The table below lists the mean nearest-neighbour distance and band gap of 11 films with (001) faces that contain sulfur. All values were calculated with PBE in GPAW.

| crystal | crystal structure | film | mean nearest-neighbour distance (Å) | band gap (eV) |
|---|---|---|---|---|
| V4GaS8(001) | F-43m | 14.6 Å | 2.307 | 0.000 |
| TiS2(001) | Fd-3m | 4.8 Å | 2.301 | 0.750 |
| BaZrS3(001) | Pnma | 3.5 Å | 2.580 | 0.694 |
| PbS(001) | rock salt | 18.0 Å | 2.777 | 1.120 |
| NbPS(001) | Immm | 12.0 Å | 2.464 | 0.000 |
| ReTeS(001) | F-43m | 10.2 Å | 2.472 | 0.000 |
| MgS(001) | rock salt | 15.7 Å | 2.578 | 2.798 |
| MnS2(001) | Pa-3 | 5.5 Å | 2.247 | 0.000 |
| CsGaS2(001) | C2/c | 16.6 Å | 2.625 | 2.664 |
| SnS2(001) | Fd-3m | 13.2 Å | 2.556 | 0.833 |
| KMnS2(001) | C2/c | 7.3 Å | 2.458 | 0.000 |

- As a rule, crystals with a larger mean nearest-neighbour distance also have a larger band gap, though the tendency is not strict.
- Compare ReTeS(001) with TiS2(001): the mean nearest-neighbour distance of ReTeS(001) is larger (2.472 Å against 2.301 Å), while its band gap is smaller (0.000 eV against 0.750 eV). This runs against the tendency.
- Although the mean nearest-neighbour distance of BaZrS3(001) (2.580 Å) is close to that of MgS(001) (2.578 Å), their band gaps are well apart, at 0.694 eV and 2.798 eV.